The table lists the bulk modulus and longitudinal speed of sound of 15 crystals that contain iodine, calculated with PET-OMat-S+D3(BJ) in UPET.

| crystal | structure | bulk modulus (GPa) | longitudinal speed of sound (km/s) |
|---|---|---|---|
| KBaI3 | R-3 | 11 | 2.0 |
| MgSn2I6 | P-31m | 27 | 2.8 |
| Cd2AsI | R3m | 26 | 2.5 |
| Rb2ICl | P4/mmm | 16 | 2.6 |
| Mg2AsI | R3m | 26 | 3.3 |
| Cs2V2I3Br3 | P-6m2 | 15 | 2.2 |
| MgSn2I3Br3 | P31m | 26 | 2.8 |
| In2IBr | C2/m | 18 | 2.3 |
| SrBiIO2 | Cmcm | 40 | 3.3 |
| K4SnI6 | Pbam | 13 | 2.4 |
| RbKIBr | P4/mmm | 13 | 2.6 |
| In2IBr | Amm2 | 18 | 2.4 |
| Cs2V2I3Br3 | P-3m1 | 16 | 2.3 |
| MgAlSe2I | P2/m | 36 | 3.8 |
| Rb2Au2I3Cl3 | P1 | 11 | 1.7 |

The longitudinal speed of sound ranges from 1.7 km/s for Rb2Au2I3Cl3 to 3.8 km/s for MgAlSe2I. Where the bulk modulus is higher, the longitudinal speed of sound is mostly higher as well. In2IBr (C2/m) is an exception: its bulk modulus is higher than that of RbKIBr (18 GPa against 13 GPa), yet its longitudinal speed of sound is lower (2.3 km/s against 2.6 km/s). Mean longitudinal speed of sound: 3.2 km/s for the 4 crystals that contain magnesium, 2.4 km/s for the rest. Not all of these crystals need be makeable. Calculations of this kind do not decide that, and some exist only on paper.